### Minimum direct gaps of crystals that contain tin

Table 1 gives calculated values of minimum direct gaps for 7 crystals that contain tin. The calculations used HSE06+D3(BJ) and were run in the unnamed code. Before these calculations, all structures had been relaxed with PBE. Unlike the other columns, the mean atomic mass comes from the formula alone.

| crystal | minimum direct gap (eV) | mean atomic mass (u) |
|---|---|---|
| Mg2HfSnO6 (R3) | 5.411 | 44 |
| HfZn2SnO6 (R3) | 4.261 | 52 |
| ZrHfSn2O8 (Pmmm) | 3.426 | 53 |
| HfCd2SnO6 (R3) | 3.387 | 62 |
| BaCaSn2O6 (P4/mmm) | 3.220 | 51 |
| Rb2SnO2 (P2_12_12_1) | 3.016 | 64 |
| SnC (R3m) | 1.505 | 65 |

Where the mean atomic mass is higher, the minimum direct gap is usually smaller. ZrHfSn2O8 runs against this tendency when compared with BaCaSn2O6. Its mean atomic mass is higher, with 53 u as opposed to 51 u. Its minimum direct gap, however, is larger, with 3.426 eV as opposed to 3.220 eV.